For 8 crystals of space group P3m1 that contain ruthenium, we calculated the transverse speed of sound, Poisson's ratio and elastic constant C44. The calculations used SevenNet-0 and were carried out in SevenNet 0.13.0.

| crystal | transverse speed of sound (km/s) | Poisson's ratio | C44 (GPa) |
|---|---|---|---|
| MnCo9PtRu | 2.2 | 0.38 | 44.4 |
| NiCuRu | 2.2 | 0.37 | 54.9 |
| NiPtRu2 | 2.1 | 0.40 | 54.2 |
| Zr3Ni2RuSi3 | 2.0 | 0.42 | 39.6 |
| AgRh2Ru | 1.9 | 0.41 | 34.4 |
| PtRhRu2 | 1.9 | 0.41 | 41.8 |
| Cu2AgRu | 1.5 | 0.41 | 12.8 |
| AgPt2Ru | 1.5 | 0.42 | 17.2 |

Crystals that contain silver number 3 here. They have a mean transverse speed of sound of 1.6 km/s, while the others have one of 2.1 km/s. Look down the table, and a pattern appears. A higher elastic constant C44 generally goes with a higher transverse speed of sound. Compare NiPtRu2 with MnCo9PtRu. The elastic constant C44 is 54.2 GPa for NiPtRu2 and 44.4 GPa for MnCo9PtRu. The transverse speed of sound is 2.1 km/s for NiPtRu2 and 2.2 km/s for MnCo9PtRu. So NiPtRu2 has the higher elastic constant C44 but the lower transverse speed of sound.